Calculations with PET-OMat-S, performed in UPET, provide the bulk modulus and volume per atom of 7 crystals of four elements, which are shown in the table.

```
crystal     structure  bulk modulus (GPa)  volume per atom (Å³)
TaNbW2C4         P2/m               327.3                10.896
Sc3CoB2C2        Imm2               154.4                11.950
TiNi2PdSi4         Pm               137.2                13.885
HfTaSiC           R3m               176.9                14.828
Li2AlGa2Sn         Cm                42.8                19.764
MnCrCd2Pt2        R3m               110.2                21.262
Y3TiCd5Si6       P31m                68.9                22.337
```

A larger volume per atom usually goes together with a lower bulk modulus in this table. The comparison of HfTaSiC with Sc3CoB2C2 runs against this pattern. Although HfTaSiC has a larger volume per atom (14.828 Å³ versus 11.950 Å³), its bulk modulus of 176.9 GPa is higher than that of Sc3CoB2C2 (154.4 GPa). In this set, Y3TiCd5Si6 stands at the top in volume per atom, with 22.337 Å³, and TaNbW2C4 at the bottom, with 10.896 Å³.

Not all of these crystals are necessarily obtainable in practice, since calculations like these cannot show that, and some exist only on paper.